Table of change in volume per atom, distance to the site's neighbours and substitution energy for antimony-doped crystals that contain oxygen

This table holds calculated change in volume per atom, distance to the site's neighbours and substitution energy for 9 antimony-doped crystals that contain oxygen. The method was MACE-MPA-0+D3(BJ), run in MACE.

| crystal | crystal structure | defect | change in volume (%) | mean distance to neighbours (Å) | substitution energy (eV) |
|---|---|---|---|---|---|
| ScTaSi2O8 | I-4m2 | Sb-doped, cell of 36 atoms | 3.950 | 1.87 | 6.568 |
| Si3GeO8 | Cmmm | Sb-doped, cell of 24 atoms | 7.679 | 1.99 | 5.415 |
| Mg3ZnGe2O8 | R-3m | Sb-doped, cell of 28 atoms | 3.231 | 1.97 | 2.165 |
| HfGeO4 | I4_1/a | Sb-doped, cell of 24 atoms | 2.516 | 1.94 | 1.677 |
| SiGeO4 | I4_1md | Sb-doped, cell of 36 atoms | 3.425 | 1.98 | 2.046 |
| Zn2SiO4 | I-42d | Sb-doped, cell of 28 atoms | 4.042 | 1.93 | 5.616 |
| MgZnO2 | P4/mmm | Sb-doped, +3% biaxial strain in the (001) plane, cell of 32 atoms | 2.859 | 2.29 | 3.401 |
| Ba2ZrSnO6 | Fm-3m | Sb-doped, cell of 40 atoms | -0.198 | 2.03 | 0.714 |
| Ca3GeO | Pm-3m | Sb-doped, cell of 40 atoms | 0.308 | 3.43 | -0.896 |

The substitution energy is highest for Sb-doped ScTaSi2O8 and lowest for Sb-doped Ca3GeO. The values are 6.568 eV and -0.896 eV. In most pairs of crystals, the one with the higher substitution energy also has the larger change in volume per atom. Sb-doped ScTaSi2O8 is an exception. Its substitution energy is higher than that of Sb-doped Si3GeO8, 6.568 eV against 5.415 eV. Yet its change in volume per atom is smaller, 3.950 % against 7.679 %. Of the crystals listed, 4 contain silicon. Their substitution energy averages 4.911 eV, against 1.412 eV for the others.

Each defect is neutral. Its energy assumes that atoms go to or come from the pure elements.